Using LAMMPS 22 Jul 2025 with Stillinger-Weber, I obtained the Young's modulus and mean nearest-neighbour distance of 10 crystals that contain zinc, listed in the table below.

| crystal | Young's modulus (GPa) | mean nearest-neighbour distance (Å) |
|---|---|---|
| ZnHgTeS (P-4m2) | 61 | 2.5152 |
| Zn8TeSe3S4 (Pm) | 84 | 2.3976 |
| ZnCdHg2Te4 (Pmm2) | 45 | 2.7226 |
| Zn3CdTeSeS2 (Cm) | 89 | 2.4418 |
| Zn3CdS4 (P-43m) | 94 | 2.3765 |
| ZnHg2Te3 (P3m1) | 43 | 2.7125 |
| Zn4Te3Se (Amm2) | 69 | 2.5526 |
| Zn4TeSeS2 (R3m) | 96 | 2.4169 |
| Zn2CdTe3 (Cmc2_1) | 53 | 2.6717 |
| Zn2Cd2Te2SeS (P3m1) | 73 | 2.5102 |

- In this set, the mean nearest-neighbour distance is largest for ZnCdHg2Te4 and smallest for Zn3CdS4.
- In general, the Young's modulus is lower where the mean nearest-neighbour distance is larger, though not in every case.
- The tendency does not hold for ZnCdHg2Te4 and ZnHg2Te3. The mean nearest-neighbour distance of ZnCdHg2Te4 is larger (2.7226 Å, against 2.7125 Å for ZnHg2Te3). Its Young's modulus is higher (45 GPa, against 43 GPa).